**Mean nearest-neighbour distance and surface energy of films that contain chlorine**

Listed below are the mean nearest-neighbour distance and surface energy of 11 films that contain chlorine, as calculated with PET-OMat-S+D3(BJ) in UPET.

```
crystal,crystal structure,film,mean nearest-neighbour distance (Å),surface energy (J/m²)
ZnCl2(100),Pna2_1,9.6 Å,2.2162,0.382
RbCl(001),rock salt,6.5 Å,3.2725,0.190
RbKCl2(11-20),R-3m,11.3 Å,3.1279,0.340
CsTlICl(110),P4mm,3.4 Å,3.1647,0.156
CsCl(110),rock salt,17.5 Å,3.4341,0.259
K3Na2Cl5(100),Immm,4.2 Å,2.7980,0.322
K4NaCl5(100),C2/m,6.4 Å,2.8674,0.559
LiAg3Cl4(100),C2/m,12.8 Å,2.5667,0.491
K5BrCl4(11-20),R-3m,6.8 Å,3.1207,0.359
KCl(110),rock salt,8.8 Å,3.0644,0.364
Rb2ICl(110),P4/mmm,5.8 Å,3.4058,0.219
```

As a tendency, surface energy drops as mean nearest-neighbour distance grows. Entries with a larger mean nearest-neighbour distance generally show a lower surface energy. Not every pair follows this. CsCl(110) has a larger mean nearest-neighbour distance than CsTlICl(110), 3.4341 Å against 3.1647 Å, yet its surface energy is higher: 0.259 J/m² against 0.156 J/m².

K4NaCl5(100) and ZnCl2(100) form a further exception. The mean nearest-neighbour distance of K4NaCl5(100), 2.8674 Å, is larger than the 2.2162 Å of ZnCl2(100), whereas the surface energy of K4NaCl5(100), 0.559 J/m², is higher than the 0.382 J/m² of ZnCl2(100). At the top end of the surface energy range stands K4NaCl5(100) with 0.559 J/m². The bottom end is CsTlICl(110) with 0.156 J/m². For RbKCl2(11-20) the mean nearest-neighbour distance is 3.1279 Å, for CsTlICl(110) it is 3.1647 Å, almost the same. The surface energy differs clearly, with 0.340 J/m² for RbKCl2(11-20) and 0.156 J/m² for CsTlICl(110). A mean surface energy of 0.250 J/m² is found for the 3 crystals that contain rubidium, and one of 0.361 J/m² for all others.